Using GPAW, the densities of states near the Fermi level of 11 crystals of space group I4/mmm were calculated with PBE. The results are set out in the table below. The calculations use structures that had previously been relaxed with PBEsol. The column for mean atomic mass is included for comparison. It is fixed by the formula rather than obtained from the calculations.

| crystal | mean atomic mass (u) | DOS within 0.2 eV of the Fermi level (states/eV per atom) |
|---|---|---|
| Pt2Si | 139.41 | 0.249 |
| Ni2Au | 104.79 | 1.220 |
| LaNi2Ge2 | 80.31 | 0.780 |
| CaFe2Sb2 | 79.06 | 0.964 |
| Ta2VC3 | 74.81 | 0.395 |
| LuNi2Si2 | 69.71 | 0.592 |
| CaFe2As2 | 60.32 | 0.484 |
| CsV2P2 | 59.35 | 0.861 |
| LaC2 | 54.31 | 0.334 |
| Ti2AlCu | 46.57 | 1.161 |
| CaFe2P2 | 42.74 | 0.409 |

There is no obvious connection here between mean atomic mass and density of states near the Fermi level. In the series CaFe2P2 0.409 states/eV per atom, CaFe2As2 0.484 states/eV per atom, CaFe2Sb2 0.964 states/eV per atom, only one element changes, moving down its group, and the density of states near the Fermi level rises at each step.